Computed net spin moment per atom and band gap of crystals that contain sulfur

This entry collects the net spin moment per atom and band gap of 6 crystals that contain sulfur. All values come from PBE calculations run in SIESTA 5.4.2. Before these calculations, each structure was relaxed with PBEsol.

| crystal | net moment per atom (μB) | band gap (eV) |
|---|---|---|
| Li2FeP2S6 (P312) | 0.364 | 0.0 |
| MnS (Cmc2_1) | 0.000 | 1.3 |
| Cr4AlCuS8 (F-43m) | 0.851 | 0.0 |
| MnCr4FeS8 (F-43m) | 1.475 | 0.0 |
| LiCrS2 (C2/m) | 0.000 | 1.0 |
| MnHg2S3 (I-4m2) | 0.000 | 0.3 |

There is a broad tendency for the band gap to move opposite to the net spin moment per atom, so that a larger net spin moment per atom mostly comes with a smaller band gap.